Calculations with PBEsol in SIESTA give the density, lattice parameter a and formation energy of the 8 crystals of space group Pm-3 listed below. Mean atomic masses are given by the formula of each crystal and are not results of the calculations.

| crystal | mean atomic mass (u) | density (g/cm³) | a (Å) | formation energy (eV/atom) |
|---|---|---|---|---|
| Ta6GaPb | 170.3 | 15.77 | 5.24 | 0.1304 |
| CaPt6PbO8 | 96.6 | 12.97 | 5.83 | -0.9347 |
| SrCaPt6O8 | 89.1 | 12.08 | 5.81 | -1.2326 |
| CaMgPt6O8 | 85.2 | 11.92 | 5.75 | -1.0991 |
| Nb6AuPt | 118.7 | 11.47 | 5.16 | -0.2687 |
| Mo6SiGe | 84.6 | 9.57 | 4.90 | -0.2711 |
| Cr6GaPb | 73.6 | 9.35 | 4.71 | 0.3449 |
| V6GaPb | 72.8 | 8.37 | 4.87 | 0.0500 |

Of all entries, CaPt6PbO8 shows the largest lattice parameter a and Cr6GaPb the smallest lattice parameter a. There is a tendency for the density to be higher in crystals whose lattice parameter a is larger. SrCaPt6O8 and Ta6GaPb go against the tendency. With 5.81 Å against 5.24 Å, the lattice parameter a of SrCaPt6O8 is larger, while its density, 12.08 g/cm³, is lower than that of Ta6GaPb, 15.77 g/cm³. Averaged over the 3 crystals that contain calcium, the lattice parameter a is 5.80 Å. For the remaining crystals it is 4.98 Å.